This table holds calculated maximum shift of a host atom, defect formation energy and outward shift of the neighbours for 9 silicon vacancies. The method was MACE-MPA-0, and the program MACE 0.3.16.

```
crystal      crystal structure                                                      defect  max. shift of a host atom (Å)  defect formation energy (eV)  mean outward shift of neighbours (Å)
ZrTiSi4                   F222  Si vacancy (next to 9 Si, 2 Ti and 3 Zr), cell of 35 atoms                          0.077                         1.847                                 -0.01
Ta5Si3                P6_3/mcm                                Si vacancy, cell of 31 atoms                          0.116                         1.736                                 -0.01
Si5Ge2C                   Pmm2                  Si vacancy (site 2 of 3), cell of 31 atoms                          0.497                         1.153                                 -0.32
SrAuSi3                   I4mm                  Si vacancy (5-fold site), cell of 24 atoms                          0.255                         1.238                                  0.22
TiSi                      Cmmm                                Si vacancy, cell of 31 atoms                          0.095                         0.736                                 -0.02
SiO2                        P1                  Si vacancy (site 3 of 4), cell of 23 atoms                          1.199                        14.215                                  0.01
SiGe2Sn                  P-4m2                                Si vacancy, cell of 31 atoms                          0.368                         1.173                                 -0.33
Y2AlSi2                   Immm                                Si vacancy, cell of 34 atoms                          0.061                         1.779                                 -0.05
Si3Ge2Sn2C3                R3m                  Si vacancy (site 3 of 3), cell of 29 atoms                          0.361                         0.460                                 -0.30
```

Among these crystals the maximum shift of a host atom is largest for the Si vacancy in SiO2 (1.199 Å) and smallest for the Si vacancy in Y2AlSi2 (0.061 Å). No clear connection between the outward shift of the neighbours and the maximum shift of a host atom is apparent in these data.

Energies are stated for neutral defects, where atoms are exchanged with the pure elements.